The lattice parameter a, density and band gap of 6 crystals of space group P4/nmm that contain selenium were calculated with LDA by means of Quantum ESPRESSO 7.5. The values are reported in the table below. It should be borne in mind that the mean atomic mass is determined by the chemical formula alone and was not calculated.

| crystal | a (Å) | mean atomic mass (u) | density (g/cm³) | band gap (eV) |
|---|---|---|---|---|
| RbLiSe | 4.48 | 57 | 3.9 | 2.4 |
| BaCuSeF | 4.12 | 75 | 6.5 | 1.3 |
| ZnSe | 3.98 | 72 | 5.8 | 1.5 |
| HfGeSe | 3.64 | 110 | 10.2 | 0.0 |
| CoSe | 3.52 | 69 | 7.0 | 0.0 |
| TiNbSe | 3.30 | 73 | 7.0 | 0.0 |

The largest lattice parameter a in the table is found for RbLiSe (4.48 Å), and the smallest lattice parameter a for TiNbSe (3.30 Å). The lattice parameter a and the band gap are broadly related in the same sense, a larger lattice parameter a usually going with a larger band gap. Comparison of BaCuSeF with ZnSe shows a departure from this pattern. The lattice parameter a of BaCuSeF is larger (4.12 Å compared with 3.98 Å), whereas its band gap is smaller (1.3 eV compared with 1.5 eV).